Below are the mean nearest-neighbour distance and formation energy of 16 crystals that contain zinc, all computed with LDA using SIESTA.

```
crystal       structure  mean nearest-neighbour distance (Å)  formation energy (eV/atom)
Zn2SnPb2S5          R3m                                2.688                       -0.59
MgZnTe2           P-4m2                                2.678                       -0.51
ZnCdTeSe           P3m1                                2.574                       -0.34
ZnPbSbAs     I2_12_12_1                                2.554                        0.12
Na2ZnSnSe3S          Cm                                2.535                       -0.74
ZnSnAs2             R3m                                2.492                       -0.06
Zn4Te2SeS          Amm2                                2.406                       -0.47
MgZn3Se2S2           Cm                                2.371                       -0.86
MgZn3Se2S2         Amm2                                2.353                       -0.92
Zn2SeS              R3m                                2.339                       -0.71
Zn4SeS3            Amm2                                2.300                       -0.87
NaZnF3             Pnma                                2.046                       -2.78
ZnSnO3             C2/m                                1.964                       -1.83
Zn3GaInO6           R3m                                1.955                       -2.01
Zn2CoO3            Imm2                                1.926                       -1.38
ZnGeO3             R-3c                                1.795                       -1.78
```

Where the mean nearest-neighbour distance is larger, the formation energy is usually higher too. Zn2SnPb2S5 goes against this: its mean nearest-neighbour distance is larger than that of ZnSnAs2 (2.688 Å against 2.492 Å), yet its formation energy is lower (-0.59 eV/atom against -0.06 eV/atom).

NaZnF3 also deviates. Its mean nearest-neighbour distance of 2.046 Å is larger than the 1.926 Å of Zn2CoO3, but its formation energy of -2.78 eV/atom is lower than the -1.38 eV/atom of Zn2CoO3. Mean formation energy: -1.75 eV/atom for the 4 crystals that contain oxygen, -0.73 eV/atom for the others. Of all entries, ZnPbSbAs has the highest formation energy (0.12 eV/atom) and NaZnF3 the lowest formation energy (-2.78 eV/atom).